The table lists 12 films with (100) faces with their surface energy and mean nearest-neighbour distance. All values were calculated with PBEsol in the unnamed code.

\begin{tabular}{lrrrr}
\hline
crystal & crystal structure & film & surface energy (J/m²) & mean nearest-neighbour distance (Å) \\
\hline
FeSe2(100) & Pnnm & 11.8 Å & 1.784 & 2.27 \\
Al5As2P3(100) & Imm2 & 3.9 Å & 0.751 & 2.32 \\
MnCo2WP2(100) & Pmn2\_1 & 7.1 Å & 2.650 & 2.25 \\
Al2Ru(100) & Fddd & 3.5 Å & 2.376 & 2.36 \\
Ag2GeO3(100) & Pmmn & 9.1 Å & 0.632 & 1.88 \\
Sc2GaN3(100) & Cmc2\_1 & 5.4 Å & 1.589 & 2.01 \\
TiGe2(100) & Fddd & 11.2 Å & 1.778 & 2.57 \\
FeCoB2(100) & Pmn2\_1 & 4.5 Å & 3.451 & 1.93 \\
AlIn2BN4(100) & I-4 & 6.8 Å & 2.339 & 1.67 \\
CoCuGe2(100) & Pmn2\_1 & 5.2 Å & 1.531 & 2.30 \\
NiPtSiGe(100) & Pmn2\_1 & 3.6 Å & 1.396 & 2.36 \\
Zr2WSi2(100) & P4/mbm & 13.3 Å & 2.740 & 2.56 \\
\hline
\end{tabular}

FeCoB2(100) has the highest surface energy in the table, 3.451 J/m². Ag2GeO3(100) has the lowest, 0.632 J/m². The data give no clear trend between the mean nearest-neighbour distance and the surface energy. The mean surface energy is 1.334 J/m² for the 4 crystals that contain germanium, and 2.210 J/m² for the others.